The following table holds calculated values of the minimum direct gaps for 9 crystals of space group I4/mmm. The calculations were done with PBE in Quantum ESPRESSO. Structural relaxation had been carried out beforehand with PBEsol. The mean atomic mass in the table was not calculated but follows from the formula of each crystal.

| crystal | minimum direct gap (eV) | mean atomic mass (u) |
|---|---|---|
| Pb5Se4S | 0.25 | 138.39 |
| Cs3I2Br | 4.00 | 122.07 |
| Cs2HgO2 | 2.35 | 99.68 |
| Ba2ZnN2 | 0.48 | 73.61 |
| Ta2O5 | 1.73 | 63.13 |
| La2MgO4 | 2.63 | 52.30 |
| Ca2ZnN2 | 1.06 | 34.71 |
| Y2Al3N5 | 0.32 | 32.88 |
| YSc2AlN4 | 0.38 | 32.73 |

No clear relation between the minimum direct gap and the mean atomic mass can be seen in this table. For the 4 crystals that contain nitrogen, the mean minimum direct gap is 0.56 eV. For the remaining ones, it is 2.19 eV.